For 12 crystals that contain cadmium we computed the Debye temperature, elastic constant C13 and maximum zone-centre phonon frequency without LO shift with PET-OMat-S in UPET 0.3.1, and the results are collected in the table.

| crystal | structure | elastic Debye temperature (K) | C13 (GPa) | max. phonon at Γ, no LO shift (cm⁻¹) |
|---|---|---|---|---|
| Ac4CdHgGe2 | R-3m | 131 | 34.3 | 108.1 |
| Cd2TeSe | P3m1 | 166 | 25.8 | 162.3 |
| Cd4HgTe4Se | R3m | 156 | 22.6 | 171.1 |
| Cd3SnTe2S2 | P4/mmm | 212 | 33.1 | 178.6 |
| Cd4Te2SeS | R3m | 174 | 26.6 | 248.6 |
| Cd5Se4S | R3m | 188 | 30.8 | 257.9 |
| Zn3Cd3SeS5 | P3m1 | 260 | 36.5 | 318.0 |
| CdCuAgSiTe4 | I-4 | 184 | 35.4 | 332.1 |
| CdCuO2 | P4/mmm | 305 | 118.7 | 469.4 |
| MnZn3Cd2O6 | P3m1 | 328 | 83.2 | 541.5 |
| Be3Cd3TeS5 | P3m1 | 248 | 43.4 | 621.5 |
| MgCdWGeO6 | R3 | 372 | 70.0 | 788.8 |

The elastic constant C13 spans the range from 22.6 GPa for Cd4HgTe4Se to 118.7 GPa for CdCuO2. A higher Debye temperature is usually found in the crystals with a higher elastic constant C13, although not in every case. Compare Ac4CdHgGe2 with Cd4Te2SeS. Although Ac4CdHgGe2 has a higher elastic constant C13 (34.3 GPa versus 26.6 GPa), its Debye temperature is lower (131 K versus 174 K). Likewise, CdCuAgSiTe4 has a higher elastic constant C13 than Cd3SnTe2S2 (35.4 GPa and 33.1 GPa), whereas its Debye temperature, 184 K, is lower than the 212 K of Cd3SnTe2S2.